### Comparing density, maximum zone-centre phonon frequency without LO shift and Fermi velocity across crystals that contain copper

In this example we look at 9 crystals that contain copper. For each of them the table gives the density, maximum zone-centre phonon frequency without LO shift and Fermi velocity, all calculated with r2SCAN using the unnamed code.

| crystal | density (g/cm³) | max. phonon at Γ, no LO shift (cm⁻¹) | mean Fermi velocity (×10⁵ m/s) |
|---|---|---|---|
| In2Cu (CdI2 type) | 7.90 | 174 | 11.5 |
| GaCu3 (Cu3Au type) | 8.90 | 232 | 11.4 |
| Al2CuAg (Heusler) | 6.37 | 240 | 8.8 |
| Al2CuAg (P3m1) | 6.20 | 342 | 8.7 |
| TaCu2 (Immm) | 12.47 | 215 | 5.6 |
| Cu2AgIr (P3m1) | 12.88 | 240 | 5.1 |
| TiTaCu2 (Pmmm) | 10.27 | 275 | 4.0 |
| TaCu2W (Heusler) | 14.34 | 179 | 3.1 |
| Cu2PtRh (P4mm) | 13.51 | 244 | 3.0 |

There is a clear inverse trend between the density and the Fermi velocity. On the whole, the crystals with a higher density show a lower Fermi velocity. We should not expect the rule to hold for every pair. For In2Cu and Al2CuAg (P3m1), the density values are 7.90 g/cm³ and 6.20 g/cm³, so In2Cu has the higher one, but the Fermi velocity values are 11.5 ×10⁵ m/s and 8.7 ×10⁵ m/s, and the Fermi velocity of In2Cu is higher. It can also help to split the table into groups. The 3 crystals that contain tantalum have a mean Fermi velocity of 4.2 ×10⁵ m/s, while the rest have a mean of 8.1 ×10⁵ m/s.